**Crystals that contain gallium and their computed effective electron mass, effective hole mass and band gap**

For 7 crystals that contain gallium, we calculated effective electron mass, effective hole mass and band gap with PBEsol as implemented in GPAW, and the results are collected below. The crystal structures had been relaxed beforehand, using PBE.

```
crystal        structure  electron mass (mₑ)  hole mass (mₑ)  band gap (eV)
GaAlSb2           Pmc2_1               0.032             0.1          0.344
Al3Ga2Sb2As3          Cm               0.047             0.1          0.412
Al2Ga4Sb2AsP3         Cm               0.065             0.1          0.376
Ga5SbP4             Imm2               0.068             0.3          0.472
GaAlN2             P-4m2               0.240             0.5          2.687
AlGa4P5              I-4               0.331             0.2          1.556
ScGaN2                Cm               0.347             1.9          2.471
```

The band gap and the effective hole mass tend to go up together: where the band gap is larger, the effective hole mass is mostly larger as well. Look at GaAlN2 and ScGaN2 to see that the rule is not strict: GaAlN2 has a larger band gap (2.687 eV against 2.471 eV), but a smaller effective hole mass (0.5 mₑ against 1.9 mₑ). Averaged over the 4 crystals that contain antimony, the band gap is 0.401 eV, compared with 2.238 eV for the rest. Of all entries, GaAlN2 has the largest band gap, at 2.687 eV, and GaAlSb2 the smallest, at 0.344 eV. Band gaps calculated with PBEsol are usually smaller than measured ones.